Here are 13 point defects in crystals that contain oxygen with their maximum atomic spin moment and maximum gap near the Fermi level. Every value comes from an MS2 calculation run in VASP 6.6.1. The atomic positions and cell shapes come from an earlier relaxation with PBE.

\begin{tabular}{lrrrr}
\hline
crystal & crystal structure & defect & max. spin moment of an atom (μB) & max. gap near the Fermi level (eV) \\
\hline
Co3O4 & Fd-3m & Co vacancy (6-fold site), cell of 27 atoms & 2.7 & 0.5 \\
ZrTiPb2O6 & Pmm2 & 8.33\% P & 0.3 & 0.9 \\
MgCO3 & R-3c & 12.5\% B & 0.2 & 5.0 \\
LaCr2BO6 & R32 & Cr-on-La antisite, cell of 40 atoms & 2.7 & 1.8 \\
MgHf2ZnO6 & R3 & Mg vacancy, cell of 39 atoms & 0.4 & 3.9 \\
ZnWO4 & P2/c & Cu-doped, cell of 24 atoms & 0.7 & 1.0 \\
CaMoO4 & I4\_1/a & 12.5\% N & 0.5 & 1.7 \\
LiIO3 & P6\_3 & F interstitial, cell of 31 atoms & 0.1 & 3.3 \\
KNbO3 & P4mm & Nb vacancy, cell of 29 atoms & 0.8 & 1.8 \\
YTaO4 & P2/c & Hf-doped, cell of 24 atoms & 0.3 & 4.0 \\
SiO2 & C2 & Ag-doped, cell of 24 atoms & 0.4 & 3.9 \\
NaAlSi2O6 & C2/c & Na vacancy, cell of 39 atoms & 0.2 & 5.6 \\
HfSiO4 & F-43m & B-doped, cell of 24 atoms & 0.2 & 4.7 \\
\hline
\end{tabular}

There is a clear tendency here for a larger maximum gap near the Fermi level to come with a smaller maximum atomic spin moment. The trend does not hold for the Cr-on-La antisite in LaCr2BO6 and ZrTiPb2O6 with 8.33% P. With 1.8 eV against 0.9 eV, the Cr-on-La antisite in LaCr2BO6 is the one whose maximum gap near the Fermi level is larger, but its maximum atomic spin moment is larger (2.7 μB against 0.3 μB). The Na vacancy in NaAlSi2O6 has the largest maximum gap near the Fermi level in the table, at 5.6 eV, and the Co vacancy in Co3O4 the smallest, at 0.5 eV.